# Calculated values for crystals of space group P4/mmm that contain platinum, lattice parameter a and net spin moment per atom

Using PBEsol in GPAW 26.7.0, we computed the lattice parameter a and net spin moment per atom of 16 crystals of space group P4/mmm that contain platinum. The table summarizes what came out.

| crystal | a (Å) | net moment per atom (μB) |
|---|---|---|
| Fe3Pt | 2.88 | 2.2 |
| Fe6NiPt | 3.90 | 2.1 |
| Fe9Pd2Pt | 3.68 | 2.1 |
| Fe6PdPt | 3.69 | 2.1 |
| Mn2NiPt | 3.89 | 2.0 |
| Fe5Co3Pt2 | 2.74 | 2.0 |
| Fe5CoNiPt | 3.60 | 1.9 |
| Fe2NiPt | 3.64 | 1.6 |
| FeNiPt2 | 3.81 | 1.2 |
| Co2NiPt | 3.58 | 1.2 |
| FeNiPdPt | 3.78 | 1.1 |
| MnCoPt6 | 3.85 | 0.9 |
| FePd6Pt | 3.86 | 0.6 |
| Al2CoPt | 2.97 | 0.2 |
| Co2PtSi3 | 2.76 | 0.2 |
| Ni4Cu5Pt | 2.87 | 0.1 |

No clear trend links net spin moment per atom to lattice parameter a in this set of crystals. The mean net spin moment per atom is 1.7 μB among the 10 crystals that contain iron and 0.8 μB among those that do not. The net spin moment per atom spans a range from 0.1 μB for Ni4Cu5Pt up to 2.2 μB for Fe3Pt.